# Computed band gap, volume per atom and density for crystals that contain lithium

For 8 crystals that contain lithium, the table gives the band gap, volume per atom and density as obtained from MS-PBEl calculations carried out with VASP 6.6.1. The mean atomic mass is simply obtained from the formula, whereas the other values come from the calculations.

| crystal | structure | mean atomic mass (u) | band gap (eV) | volume per atom (Å³) | density (g/cm³) |
|---|---|---|---|---|---|
| BaCaLi2Bi2 | P-3m1 | 101.54 | 0.346 | 29.937 | 5.632 |
| BaSrLi2Bi2 | P-3m1 | 109.46 | 0.651 | 31.933 | 5.692 |
| Sr2LiAuO4 | P4/mmm | 55.39 | 1.697 | 14.351 | 6.410 |
| Li3Al2GaO6 | Cm | 20.04 | 1.841 | 10.530 | 3.160 |
| LiGaSe2 | I-42d | 58.65 | 2.516 | 24.058 | 4.048 |
| LiAlO2 | R3m | 16.48 | 2.537 | 10.379 | 2.637 |
| LiYO2 | P6_3/mmc | 31.96 | 3.818 | 15.226 | 3.486 |
| Li3AlGa2O6 | P-31m | 23.60 | 4.766 | 8.954 | 4.377 |

On the whole, the mean atomic mass is higher where the volume per atom is larger. Li3Al2GaO6 and Li3AlGa2O6 go against this trend. Li3Al2GaO6 has the larger volume per atom of the two (10.530 Å³ against 8.954 Å³), yet its mean atomic mass, 20.04 u, is lower than that of Li3AlGa2O6, 23.60 u. Taking the 5 crystals that contain oxygen as one group and the rest as another, the mean volume per atom comes to 11.888 Å³ and 28.643 Å³. Of the crystals listed, BaSrLi2Bi2 has the largest volume per atom, 31.933 Å³, and Li3AlGa2O6 the smallest, 8.954 Å³.